# Computed values of shear modulus and bulk modulus for crystals of four elements

We start with 8 crystals of four elements. Their shear modulus and bulk modulus were calculated with r2SCAN in GPAW 26.7.0, and the table shows the results. Do not mistake the mean atomic mass for a computed property, because it comes straight from the formula of each crystal. Not every crystal in this list is necessarily one that can be made. Calculations of this kind cannot settle that question, and some of the crystals exist only on paper.

\begin{tabular}{lrrrr}
\hline
crystal & structure & shear modulus (GPa) & mean atomic mass (u) & bulk modulus (GPa) \\
\hline
Cs2AgBiBr6 & Fm-3m & 9.7 & 106.21 & 24.8 \\
NaAlCd2Te4 & I-42m & 10.9 & 98.15 & 34.4 \\
Li2Ga2TeSe3 & C2 & 18.0 & 64.73 & 37.0 \\
InAgTeSe & I2\_12\_12\_1 & 13.8 & 107.32 & 45.0 \\
Cd4Te2SeS & Pm & 15.2 & 101.98 & 45.4 \\
Zn2HgTe2Se & I-4m2 & 21.2 & 110.92 & 50.2 \\
AlGaInP3 & P3m1 & 45.2 & 50.74 & 81.6 \\
Al2Ga2AsP3 & Amm2 & 51.4 & 45.16 & 86.3 \\
\hline
\end{tabular}

If you sort the table by shear modulus, you will find that a higher shear modulus generally means a higher bulk modulus. Li2Ga2TeSe3 and InAgTeSe are an example that does not fit. Although the shear modulus of Li2Ga2TeSe3 is higher (18.0 GPa, versus 13.8 GPa for InAgTeSe), its bulk modulus is lower (37.0 GPa, versus 45.0 GPa). The 3 crystals that contain gallium have a mean bulk modulus of 68.3 GPa, while the rest average 40.0 GPa. Of all the crystals in the table, Al2Ga2AsP3 has the highest bulk modulus, at 86.3 GPa, and Cs2AgBiBr6 the lowest bulk modulus, at 24.8 GPa.